Crystals that contain tin: density, volume per atom, formation energy and density of states near the Fermi level

Below are 9 crystals that contain tin. For each one the table gives the density, volume per atom, formation energy and density of states near the Fermi level, as calculated with PBE+D3(BJ) in CP2K 2026.2.

<table>
<tr><th>crystal</th><th>density (g/cm³)</th><th>volume per atom (Å³)</th><th>formation energy (eV/atom)</th><th>DOS within 0.2 eV of the Fermi level (states/eV per atom)</th></tr>
<tr><td>BaSn3 (P6_3/mmc)</td><td>6.44</td><td>31.788</td><td>-0.500</td><td>0.42</td></tr>
<tr><td>GeSn (R3m)</td><td>5.30</td><td>29.985</td><td>0.089</td><td>0.15</td></tr>
<tr><td>LaSn2 (Cmmm)</td><td>7.22</td><td>28.834</td><td>-0.729</td><td>0.49</td></tr>
<tr><td>Ag2Sn3 (P-3m1)</td><td>7.72</td><td>24.613</td><td>0.099</td><td>0.43</td></tr>
<tr><td>GeSn3C2 (P3m1)</td><td>6.23</td><td>20.119</td><td>0.829</td><td>0.19</td></tr>
<tr><td>Sn2O (I4_1/amd)</td><td>7.02</td><td>19.969</td><td>-0.506</td><td>0.25</td></tr>
<tr><td>Zn5AlAgSn (R3m)</td><td>6.95</td><td>17.348</td><td>0.114</td><td>0.32</td></tr>
<tr><td>Li5AlAgSn (R3m)</td><td>3.68</td><td>16.247</td><td>-0.267</td><td>0.31</td></tr>
<tr><td>SnC (rock salt)</td><td>7.72</td><td>14.058</td><td>1.286</td><td>0.47</td></tr>
</table>

- Crystals with a higher density of states near the Fermi level tend to have a higher density as well, though there are exceptions.
- Exceptions exist. Take BaSn3: its density of states near the Fermi level, 0.42 states/eV per atom, is higher than that of Sn2O, 0.25 states/eV per atom. Yet its density, 6.44 g/cm³, is lower than that of Sn2O, 7.02 g/cm³.
- Likewise, the density of states near the Fermi level of Li5AlAgSn (0.31 states/eV per atom) is higher than that of GeSn3C2 (0.19 states/eV per atom), yet the density of Li5AlAgSn is lower, at 3.68 g/cm³ against 6.23 g/cm³.
- The highest density of states near the Fermi level in the table belongs to LaSn2 (0.49 states/eV per atom). The lowest density of states near the Fermi level belongs to GeSn (0.15 states/eV per atom).